# Crystals of space group C222: band gap and effective electron mass

The band gap and effective electron mass in the following table were computed in SIESTA with PBE, for 9 crystals of space group C222. I added the mean atomic mass for comparison. It comes from the formula, not from the calculations.

```
crystal,band gap (eV),electron mass (mₑ),mean atomic mass (u)
HfSi2O6,5.0,0.566,36.74
ZrHf2O6,4.5,0.578,60.47
ZrGe2O6,3.7,0.982,36.94
HfSiGe2O8,2.6,0.430,39.99
ZrTi3O8,2.2,0.662,30.23
Ge2SnO6,2.0,0.401,40.00
ZrGe3O8,1.9,0.361,36.43
Al6Sb4AsP,0.9,0.143,62.90
Al6BiSbAs4,0.8,0.077,66.03
```

On the whole, the band gap tends to be larger where the effective electron mass is larger. ZrGe2O6 and HfSi2O6 go against this. The effective electron mass of ZrGe2O6 is larger (0.982 mₑ against 0.566 mₑ), but its band gap is smaller than that of HfSi2O6 (3.7 eV against 5.0 eV). The band gap ranges from 0.8 eV for Al6BiSbAs4 to 5.0 eV for HfSi2O6.